The following table gathers calculated outward shift of the neighbours, maximum shift of a host atom and gap between filled and empty levels for 11 point defects in crystals that contain arsenic. The calculations were performed in VASP at the LDA level.

```
crystal      crystal structure                                                                defect  mean outward shift of neighbours (Å)  max. shift of a host atom (Å)  gap between filled and empty levels (eV)
AlAs                  wurtzite                                   As-on-Al antisite, cell of 36 atoms                                 0.126                           0.13                                     0.697
AlGaInAs3                 Pmm2                     Ga-on-In antisite (site 2 of 2), cell of 24 atoms                                -0.135                           0.14                                     0.410
Al3In2As3P2                R3m            As-on-In antisite (next to 3 As and 1 P), cell of 30 atoms                                -0.002                           0.09                                     0.392
Al2InSb2As               I-4m2                                   Sb-on-Al antisite, cell of 30 atoms                                 0.236                           0.43                                     0.353
AlBAs2                     R3m                                   As-on-Al antisite, cell of 28 atoms                                 0.111                           0.23                                     0.194
Al5SbAs3P                  R3m                                    Sb-on-P antisite, cell of 40 atoms                                 0.179                           0.22                                     0.165
Ga2InAs3                  Imm2                                          In vacancy, cell of 29 atoms                                -0.389                           0.49                                     0.000
In2AsP                    Pmm2   As vacancy, +1% biaxial strain in the (100) plane, cell of 31 atoms                                -0.328                           0.47                                     0.000
AlGaSbAs                  P3m1  Al vacancy, −2% biaxial strain in the (0001) plane, cell of 35 atoms                                -0.328                           0.46                                     0.000
AlB3As2P2                  R3m                                          Al vacancy, cell of 31 atoms                                -0.282                           0.37                                     0.000
In3AsP2                   P3m1                            In vacancy (site 4 of 6), cell of 35 atoms                                -0.337                           0.61                                     0.000
```

In most cases, the crystal with the larger gap between filled and empty levels of a given pair is the one with the smaller maximum shift of a host atom. Compare the Sb-on-Al antisite in Al2InSb2As with the Sb-on-P antisite in Al5SbAs3P. With 0.353 eV against 0.165 eV, the Sb-on-Al antisite in Al2InSb2As has a larger gap between filled and empty levels, yet its maximum shift of a host atom of 0.43 Å is larger than the 0.22 Å of the Sb-on-P antisite in Al5SbAs3P. For the other crystals the mean gap between filled and empty levels is 0.000 eV, while for the 8 that contain aluminium it is 0.276 eV.